## Summary of work function and surface energy for films that contain palladium

For 11 films that contain palladium, the work function and surface energy were calculated with PBE, using VASP, and are summarised in the table.

```
crystal           crystal structure    film  work function (eV)  surface energy (J/m²)
NiPdTeSe(11-20)                P3m1   5.9 Å               4.747                    0.4
NiPdGe2(110)                   Pmm2   7.3 Å               4.641                    0.7
AlNiPdBi(100)                Pmn2_1  12.5 Å               4.371                    0.9
Au2Pd(001)                   I4/mmm   5.9 Å               5.147                    0.9
CoPdSi2(001)                   P2_1  14.0 Å               4.829                    1.1
PdPtSiGe(100)                Pmn2_1   5.4 Å               4.614                    1.2
ZnPd2(010)                     Pnma   6.3 Å               4.717                    1.3
AlPd(001)                     P2_13   4.9 Å               4.568                    1.4
NiPd5(10-10)                  P-3m1   4.8 Å               5.075                    1.5
Pd3Pt2(001)                    Immm  20.9 Å               4.900                    1.6
Ni3Pd2PtSi3(010)               Amm2  15.9 Å               4.716                    1.6
```

For the crystals listed, the surface energy shows no clear dependence on the work function. Although the work function is almost equal for NiPdGe2(110) and PdPtSiGe(100) (4.641 eV against 4.614 eV), the surface energy differs clearly, at 0.7 J/m² and 1.2 J/m². Among the 3 crystals that contain platinum, the surface energy averages 1.5 J/m², against 1.0 J/m² among the others.